The 12 crystals of three elements in the table were treated with SCAN in VASP 6.6.1, and their net spin moment per atom and density of states near the Fermi level are given as calculated. Before these calculations, the geometries were relaxed with PBE.

| crystal | net moment per atom (μB) | DOS within 0.2 eV of the Fermi level (states/eV per atom) |
|---|---|---|
| FeNiB2 (I-4m2) | 0.383 | 0.4 |
| CrNi6Mo (Pmm2) | 0.328 | 0.9 |
| Al2CoCu (P4/mmm) | 0.150 | 0.3 |
| CoCu2Ag3 (P4mm) | 0.300 | 0.6 |
| ZrFePd (Imma) | 0.636 | 0.9 |
| KCoS2 (C2/c) | 0.000 | 0.8 |
| TaVTe8 (P422) | 0.097 | 0.2 |
| SrRuO3 (Imma) | 0.000 | 1.1 |
| SrRuO3 (cubic perovskite) | 0.414 | 0.2 |
| FeCo2Te4 (C2/m) | 0.368 | 0.4 |
| Ni2PdPt (P4/mmm) | 0.657 | 1.0 |
| Co3Ag3Sn2 (Pmm2) | 0.683 | 0.5 |

Ranked by net spin moment per atom, the crystals show no orderly sequence in density of states near the Fermi level.